## Sheets that contain sulfur compared by work function and density of states near the Fermi level

The table lists the work function and density of states near the Fermi level of 9 sheets that contain sulfur, all calculated with r2SCAN in VASP. The calculations start from crystal structures that r2SCAN+D3(BJ) has already relaxed.

```
crystal,form,work function (eV),DOS within 0.2 eV of the Fermi level (states/eV per atom)
SnTeS,2 layers,5.02,0.3
TaS2,5 layers,5.11,0.5
TiSeS,single layer,5.53,0.2
TaMoSe2S2,2 layers,5.63,0.5
Nb2PdS6,2 layers,5.70,0.1
NbSnS4,2 layers,5.76,0.4
NbW3S8,2 layers,5.99,0.3
TiSnSe3S,single layer,5.99,0.2
NbS2,2 layers,6.24,0.9
```

NbS2 has the highest density of states near the Fermi level in the table, 0.9 states/eV per atom, and Nb2PdS6 has the lowest density of states near the Fermi level, 0.1 states/eV per atom. Here the work function gives no clear guide to the density of states near the Fermi level.